**Computed density of states near the Fermi level and surface energy, films with (11-20) faces that contain tellurium**

For 8 films with (11-20) faces that contain tellurium, the density of states near the Fermi level and surface energy below were calculated with PBEsol in VASP 6.6.1.

```
crystal,crystal structure,film,DOS within 0.2 eV of the Fermi level (states/eV per atom),surface energy (J/m²)
Fe2TeSe(11-20),P-6m2,5.8 Å,0.978,0.8
NiTe(11-20),NiAs type,7.9 Å,0.642,0.6
LuTe(11-20),NiAs type,10.0 Å,0.639,0.9
AlInTeC(11-20),R3m,5.4 Å,0.613,0.6
MnCrTe2(11-20),P-3m1,8.2 Å,0.603,0.7
Cr2Te3(11-20),R-3,10.2 Å,0.484,0.7
ZnCrTe2(11-20),R-3m,3.9 Å,0.397,0.5
ScInTe2(11-20),R-3m,10.4 Å,0.270,0.5
```

- Of these, Fe2TeSe(11-20) has the highest density of states near the Fermi level (0.978 states/eV per atom) and ScInTe2(11-20) the lowest density of states near the Fermi level (0.270 states/eV per atom).
- Crystals with a higher surface energy mostly have a higher density of states near the Fermi level.
- An exception: MnCrTe2(11-20) has a higher surface energy than NiTe(11-20) (0.7 J/m² against 0.6 J/m²), and still its density of states near the Fermi level of 0.603 states/eV per atom is lower than that of NiTe(11-20), 0.642 states/eV per atom.
- The tendency fails for Cr2Te3(11-20) and AlInTeC(11-20) too. With 0.7 J/m² against 0.6 J/m², the surface energy of Cr2Te3(11-20) is higher, yet its density of states near the Fermi level, 0.484 states/eV per atom, is lower than the 0.613 states/eV per atom found for AlInTeC(11-20).